With CP2K, the effective hole mass and formation energy were computed at the PBE level for 11 crystals of space group P1, which are collected in the following table.

```
crystal        hole mass (mₑ)  formation energy (eV/atom)
AlGa4InAs3P3             0.11                       −0.38
AlGa2In3N6               0.29                       −0.30
HfSi4PbN8                1.23                       −0.63
CsRbSb4S8                1.43                       −0.50
Mg2Zn2Si4P3N5            1.78                       −0.67
ZrHf3O8                  1.84                       −3.57
CsSrCl3                  2.26                       −2.32
Ge2SnS2O4                2.69                       −0.98
Si2AsP3O14               2.74                       −1.90
AlInSiGeO7               4.02                       −2.16
YAl6GaO12                4.28                       −2.82
```

The highest formation energy in the table is found for AlGa2In3N6 (−0.30 eV/atom), the lowest for ZrHf3O8 (−3.57 eV/atom). In general, a higher formation energy goes with a smaller effective hole mass in this table, although the relation does not hold for every pair. An exception to this tendency is Si2AsP3O14: its formation energy is higher than that of ZrHf3O8 (−1.90 eV/atom against −3.57 eV/atom), yet its effective hole mass is larger (2.74 mₑ against 1.84 mₑ). Averaged over the 5 crystals that contain oxygen, the formation energy is −2.29 eV/atom. For the other crystals the average is −0.80 eV/atom.